### Distance to the site's neighbours and substitution energy of point defects in crystals that contain tungsten

The table below lists distance to the site's neighbours and substitution energy for 9 point defects in crystals that contain tungsten, all calculated with r2SCAN+SOC in the unnamed plane-wave code.

| crystal | crystal structure | defect | mean distance to neighbours (Å) | substitution energy (eV) |
|---|---|---|---|---|
| WN | WC type | H-doped, cell of 36 atoms | 2.1824 | -0.11 |
| Ta15W | Pm-3m | Zr-doped, cell of 32 atoms | 2.9429 | 0.48 |
| W2B | I4/mcm | Ga-doped, cell of 24 atoms | 2.4800 | 2.35 |
| WSi2 | I4/mmm | Sb-doped, cell of 48 atoms | 2.7613 | 7.89 |
| Ti3WC4 | R-3m | Hf-doped, cell of 32 atoms | 2.2254 | 0.20 |
| WSi4C5 | R3m | Nb-doped, cell of 40 atoms | 2.1432 | -1.01 |
| W2MoSi6 | C222 | Nb-doped, cell of 36 atoms | 2.6305 | -0.32 |
| WMoO6 | P4cc | Nb-doped, cell of 32 atoms | 1.9216 | -0.55 |
| W | bcc | Y-doped, cell of 32 atoms | 2.8277 | 2.36 |

Zr-doped Ta15W has the largest distance to the site's neighbours here (2.9429 Å), and Nb-doped WMoO6 the smallest (1.9216 Å). By and large, the substitution energy is higher for crystals whose distance to the site's neighbours is larger. Zr-doped Ta15W goes against this: its distance to the site's neighbours is larger than that of Sb-doped WSi2 (2.9429 Å against 2.7613 Å), yet its substitution energy is lower, 0.48 eV against 7.89 eV.